Values of mean nearest-neighbour distance, density, band gap and effective hole mass for 8 crystals that contain cadmium are given below. They were calculated with GPAW 26.7.0 at the PBE level.

```
crystal      structure  mean nearest-neighbour distance (Å)  density (g/cm³)  band gap (eV)  hole mass (mₑ)
BeCdHgTe3         P3m1                                2.656             6.17           0.42            0.13
Be2CdHgTe4        P3m1                                2.559             6.00           0.81            0.24
ZnCdHg2S4           Cm                                2.468             5.90           0.35            0.14
Cd2TeSe             Cm                                2.730             5.48           0.43            0.15
In2CdTe2Se2         C2                                2.708             5.33           0.72            0.19
ZnAl4CdO8        F-43m                                1.961             4.73           3.10            0.88
Zn2Cd2SeS3          Pm                                2.441             4.63           0.89            0.34
ZnCdP4            F222                                2.327             4.01           0.80            0.86
```

Where the effective hole mass is larger, the band gap is mostly larger too. An exception: ZnCdHg2S4 has a larger effective hole mass than BeCdHgTe3 (0.14 mₑ against 0.13 mₑ), yet its band gap of 0.35 eV is smaller than the 0.42 eV of BeCdHgTe3.